The table lists the effective electron mass, elastic constant C33, elastic constant C11 and elastic constant C44 of 9 crystals of space group I-42m, calculated with PBEsol in GPAW.

| crystal | electron mass (mₑ) | C33 (GPa) | C11 (GPa) | C44 (GPa) |
|---|---|---|---|---|
| MgAl2Se4 | 0.18 | 48 | 59 | 20.1 |
| AlCd2AgTe4 | 0.08 | 58 | 60 | 21.9 |
| MgCd2HgSe4 | 0.07 | 63 | 62 | 21.9 |
| AlCd2CuTe4 | 0.08 | 66 | 64 | 25.2 |
| Mg2AlCuSe4 | 0.15 | 78 | 73 | 24.8 |
| Mg2AlCuS4 | 0.22 | 95 | 88 | 30.0 |
| TiAg4S4 | 0.90 | 56 | 101 | 4.1 |
| TiZnCu2S4 | 1.08 | 104 | 107 | 22.8 |
| Al4SeCN2 | 0.20 | 184 | 229 | 116.5 |

With 1.08 mₑ, TiZnCu2S4 has the largest effective electron mass in the table, while MgCd2HgSe4 has the smallest, 0.07 mₑ. The effective electron mass and the elastic constant C11 tend to increase together: crystals with a larger effective electron mass mostly have a higher elastic constant C11. The trend is broken by MgAl2Se4 and AlCd2CuTe4. With 0.18 mₑ, MgAl2Se4 has a larger effective electron mass than AlCd2CuTe4 with 0.08 mₑ, but the elastic constant C11 of MgAl2Se4 (59 GPa) is lower than that of AlCd2CuTe4 (64 GPa). TiAg4S4 and Al4SeCN2 also deviate from the trend: TiAg4S4 has the larger effective electron mass (0.90 mₑ against 0.20 mₑ), but its elastic constant C11 is lower (101 GPa against 229 GPa).